### Calculated mean nearest-neighbour distance, Young's modulus, Debye temperature and elastic constant C13 of crystals that contain platinum

In the table, 14 crystals that contain platinum are listed together with their mean nearest-neighbour distance, Young's modulus, Debye temperature and elastic constant C13, obtained from PET-OMAD-S calculations performed in UPET 0.3.1.

| crystal | structure | mean nearest-neighbour distance (Å) | Young's modulus (GPa) | elastic Debye temperature (K) | C13 (GPa) |
|---|---|---|---|---|---|
| CdPtF6 | R-3 | 1.9804 | 37.2 | 209.89 | 27.9 |
| PdPtSbAs | P3m1 | 2.6575 | 51.1 | 162.25 | 110.8 |
| BaGa3Pt | I4mm | 2.6981 | 70.4 | 213.56 | 59.3 |
| Al2InPt | P-3m1 | 2.5714 | 74.4 | 236.26 | 49.8 |
| SrGa3Pt | I4mm | 2.6446 | 75.7 | 229.88 | 63.0 |
| LaGa3Pt | I4mm | 2.6102 | 81.2 | 224.16 | 74.9 |
| CuPtSb2 | P-3m1 | 2.6724 | 90.5 | 221.05 | 72.9 |
| Pt6BiSb | I4mm | 2.7780 | 117.9 | 199.40 | 131.6 |
| PdPt3SiGe3 | I4mm | 2.4965 | 128.3 | 259.66 | 125.3 |
| AgPt | P4/mmm | 2.7557 | 155.0 | 252.03 | 146.4 |
| CuPt | WC type | 2.6432 | 192.4 | 297.78 | 120.5 |
| LiPt5 | P6/mmm | 2.6888 | 221.4 | 298.40 | 134.7 |
| AlCuPt2 | P4/mmm | 2.6367 | 222.9 | 335.62 | 159.3 |
| PtRu2 | CdI2 type | 2.6111 | 397.1 | 432.48 | 153.9 |

The Young's moduli roughly follow the elastic constants C13, with the higher Young's moduli found mostly among the crystals of higher elastic constant C13. This does not hold for PdPtSbAs compared with SrGa3Pt. With a higher elastic constant C13, 110.8 GPa versus 63.0 GPa, PdPtSbAs nonetheless has a lower Young's modulus, 51.1 GPa versus 75.7 GPa.